Values of volume per atom and density for 8 crystals that contain tin are given below. They were computed with CP2K using rev-vdW-DF2.

<table>
<tr><th>crystal</th><th>volume per atom (Å³)</th><th>density (g/cm³)</th></tr>
<tr><td>AuSn2Pb2 (Ccc2)</td><td>29.230</td><td>9.6</td></tr>
<tr><td>SnC (zinc blende)</td><td>16.697</td><td>6.5</td></tr>
<tr><td>Zn3SnTe4 (P4/mmm)</td><td>26.736</td><td>6.4</td></tr>
<tr><td>SnSe (P4/nmm)</td><td>28.929</td><td>5.7</td></tr>
<tr><td>GeSn (R-3m)</td><td>30.787</td><td>5.2</td></tr>
<tr><td>SnGeSiC (Pmm2)</td><td>18.781</td><td>5.1</td></tr>
<tr><td>Si3Ge2Sn (Cm)</td><td>23.952</td><td>4.0</td></tr>
<tr><td>Ti2SnS6 (P-3m1)</td><td>20.343</td><td>3.7</td></tr>
</table>

The highest density in the table is that of AuSn2Pb2 (9.6 g/cm³), the lowest that of Ti2SnS6 (3.7 g/cm³). In this table, density does not follow volume per atom in any clear way. Dividing the mean atomic mass (in u) by the volume per atom (in Å³) and multiplying by 1.6605 yields the density in g/cm³.